## Crystals of four elements, with calculated mean nearest-neighbour distance and formation energy

This table lists the mean nearest-neighbour distance and formation energy of 12 crystals of four elements. All values were calculated with MACE-MPA-0 in MACE 0.3.16.

| crystal | mean nearest-neighbour distance (Å) | formation energy (eV/atom) |
|---|---|---|
| YScNb2O8 (I-4) | 1.97 | -3.1838 |
| Zr2TiSiO8 (C2/m) | 1.90 | -3.1254 |
| KNaNb2O6 (R3m) | 2.06 | -2.5829 |
| ScNbSn2O6 (P4/mmm) | 2.16 | -2.2656 |
| Ti2SnPb3O9 (Cm) | 2.02 | -2.1652 |
| HfCdCu2O4 (P-3m1) | 1.90 | -1.5659 |
| TaWMo2P4 (Pmm2) | 2.44 | -0.6292 |
| Co3Pd2PtSi3 (Amm2) | 2.34 | -0.5115 |
| CoNiIrSi6 (Imm2) | 2.34 | -0.4600 |
| NaTi2PC (P4mm) | 2.26 | -0.4133 |
| Al2Ga2Sb3P (R3m) | 2.57 | -0.1877 |
| InBSbP (Pmm2) | 2.23 | 0.0977 |

As a rule, the formation energy is higher where the mean nearest-neighbour distance is larger. This is a tendency, not a strict law. TaWMo2P4 and InBSbP are an example where the tendency fails: the mean nearest-neighbour distance of TaWMo2P4 is larger (2.44 Å against 2.23 Å), and still its formation energy, -0.6292 eV/atom, is lower than the 0.0977 eV/atom found for InBSbP. A further exception is KNaNb2O6. Its mean nearest-neighbour distance is larger than that of HfCdCu2O4 (2.06 Å against 1.90 Å), but its formation energy is lower (-2.5829 eV/atom against -1.5659 eV/atom). The mean formation energy is -2.4815 eV/atom among the 6 crystals that contain oxygen and -0.3507 eV/atom among the others.